**Data on crystals of space group I4_1/amd: band gaps**

The band gaps of the 11 crystals of space group I4_1/amd in the following table are calculated values, obtained with r2SCAN as implemented in VASP. Each structure entered these calculations after a prior relaxation with PBEsol. Unlike the other columns, the mean atomic mass is derived from the formula rather than calculated.

| crystal | band gap (eV) | mean atomic mass (u) |
|---|---|---|
| ScPO4 | 5.31 | 23.32 |
| SiGeO4 | 2.86 | 27.45 |
| ScSbO4 | 2.65 | 38.45 |
| ZnCr2O4 | 2.29 | 33.34 |
| LiInSe2 | 0.71 | 69.93 |
| NbBS4 | 0.70 | 38.66 |
| Si2Sn | 0.23 | 58.29 |
| VW | 0.00 | 117.39 |
| WMoSi4 | 0.00 | 65.36 |
| LiFeSe2 | 0.00 | 55.18 |
| BaGe2 | 0.00 | 94.20 |

In general, a higher mean atomic mass goes along with a smaller band gap in this set. The tendency does not hold for every pair. LiInSe2 has the higher mean atomic mass (69.93 u against 55.18 u for LiFeSe2), yet its band gap of 0.71 eV is larger than that of LiFeSe2, at 0.00 eV.